Crystals of space group P3m1, formation energy, volume per atom and density

Here are formation energy, volume per atom and density for 9 crystals of space group P3m1. All values come from MACE-MPA-0 calculations run in MACE.

```
crystal	formation energy (eV/atom)	volume per atom (Å³)	density (g/cm³)
GaAlP2	-0.53	20.94	3.1
MgSnO2	-1.90	17.90	4.1
Zn3Te2Se	-0.55	27.78	5.3
LaY2AlO6	-3.22	13.32	5.5
V3CrMoN5	-0.77	8.92	6.9
TiNb2WC4	-0.10	12.72	7.6
Zr3HfNb2N6	-1.51	11.71	8.5
HfTa3Nb2N6	-1.09	11.10	12.4
FeCoPt	-0.01	13.25	12.9
```

There is a general tendency for a higher density to come with a smaller volume per atom. Compare FeCoPt with V3CrMoN5: density is 12.9 g/cm³ and 6.9 g/cm³, volume per atom is 13.25 Å³ and 8.92 Å³. So FeCoPt has the higher density but the larger volume per atom. Why is FeCoPt denser than V3CrMoN5 when its volume per atom is larger? Its atoms weigh more on average, 103.29 u against 37.08 u, and density is simply mean atomic mass divided by volume per atom. The volume per atom of Zn3Te2Se is largest in the table at 27.78 Å³, while that of V3CrMoN5 is smallest at 8.92 Å³. On average, the volume per atom is 10.58 Å³ for the 3 crystals that contain nitrogen and 17.65 Å³ for the others.